We report the Young's modulus, lattice parameter b and bulk modulus of 7 crystals of space group P2/m that contain tin. Every value results from a calculation with PET-MAD-S 1.6 in UPET 0.3.1.

```
crystal       Young's modulus (GPa)   b (Å)  bulk modulus (GPa)
NaLiSn4As4                       49  3.9933               37.47
CaCuAuSn2                        56  4.3799               67.85
Sn4Te2SeS                        59  4.3609               43.51
CuAu3Sn4                         61  4.3170               80.97
Cu3Au5Sn8                        67  4.2959               81.39
Ge2Sn4Te3Se3                     67  4.2908               45.52
Cu2AuPdSn4                       68  4.1730               82.53
```

The entries do not reveal a consistent dependence of the lattice parameter b on the Young's modulus. The largest lattice parameter b belongs to CaCuAuSn2 (4.3799 Å) and the smallest lattice parameter b to NaLiSn4As4 (3.9933 Å).